The table we put together listed the density, net spin moment per atom and Fermi velocity of 8 crystals that contain iron, all calculated with PBEsol in the unnamed code.

```
crystal,structure,density (g/cm³),net moment per atom (μB),mean Fermi velocity (×10⁵ m/s)
FeCo,P2_1/m,8.7,2.15,3.13
FeCo2Ni,Pmmm,9.1,1.58,2.59
Fe2PtSn,F-43m,12.1,1.33,4.16
Fe2RuSn,F-43m,9.9,1.29,3.09
Fe2CoGe,F-43m,9.0,1.25,3.83
MnFeSeS,R3m,6.4,1.24,3.07
LiFeO2,R-3m,5.0,0.25,0.52
V2MnFe,P4/mmm,7.8,0.13,2.58
```

The highest density in the table belonged to Fe2PtSn (12.1 g/cm³), and the lowest density belonged to LiFeO2 (5.0 g/cm³). As a tendency rather than a strict rule, the crystals with the higher densities also had the higher Fermi velocities. An exception we marked was FeCo2Ni. Its density of 9.1 g/cm³ was higher than the 8.7 g/cm³ of FeCo, but its Fermi velocity of 2.59 ×10⁵ m/s came out lower than the 3.13 ×10⁵ m/s of FeCo.